Computed band gaps for a set of crystals that contain boron

The table below collects the calculated band gaps of 6 crystals that contain boron, obtained with RPBE in PySCF. Prior to the calculations, PBE was used to relax the crystal structures. Only the mean atomic mass was not calculated, since it follows directly from the formula.

```json
[
  {"crystal": "AlBPN (P3m1)", "band gap (eV)": 1.400, "mean atomic mass (u)": 20.69},
  {"crystal": "BSb (zinc blende)", "band gap (eV)": 0.893, "mean atomic mass (u)": 66.28},
  {"crystal": "Al3GaB2As6 (Cm)", "band gap (eV)": 0.657, "mean atomic mass (u)": 51.82},
  {"crystal": "Al6GaInB4As12 (P1)", "band gap (eV)": 0.497, "mean atomic mass (u)": 53.70},
  {"crystal": "AlBAsN (P3m1)", "band gap (eV)": 0.451, "mean atomic mass (u)": 31.68},
  {"crystal": "CrB2 (P6/mmm)", "band gap (eV)": 0.000, "mean atomic mass (u)": 24.54}
]
```

In this table the mean atomic mass and the band gap show no clear relation.